This table gives 10 crystals that contain fluorine with their volume per atom, refractive index and band gap, calculated in VASP with PBEsol. Mean atomic mass is not a calculated result. It follows from the formula.

| crystal | volume per atom (Å³) | long-wavelength refractive index | band gap (eV) | mean atomic mass (u) |
|---|---|---|---|---|
| Cs4Cl3F (Pm-3m) | 38.4 | 1.564 | 4.45 | 82.12 |
| TlF (CsCl type) | 18.3 | 2.438 | 1.06 | 111.69 |
| CdHF (half-Heusler) | 12.4 | 2.283 | 2.00 | 44.14 |
| GeF2 (fluorite) | 13.4 | 1.971 | 3.69 | 36.88 |
| Cs4IClF2 (P4/m) | 35.1 | 1.671 | 3.19 | 91.50 |
| LiCdF3 (cubic perovskite) | 16.5 | 1.503 | 2.42 | 35.27 |
| KAlF4 (P4/mbm) | 13.1 | 1.418 | 7.07 | 23.68 |
| LiYF4 (I4_1/a) | 11.8 | 1.538 | 7.99 | 28.64 |
| CsKF2 (P4/mmm) | 23.3 | 1.493 | 5.01 | 52.50 |
| Li2LuYF8 (I-4) | 11.6 | 1.543 | 7.33 | 35.81 |

- A larger band gap generally goes with a lower refractive index here, though not in every case.
- Cs4Cl3F and LiCdF3 go against this: Cs4Cl3F has the larger band gap (4.45 eV against 2.42 eV) but the higher refractive index (1.564 against 1.503).
- The band gap of LiYF4, 7.99 eV, is the largest in the table. That of TlF, 1.06 eV, is the smallest.
- Band gap averages 5.91 eV over the 3 crystals that contain lithium and 3.78 eV over the remaining ones.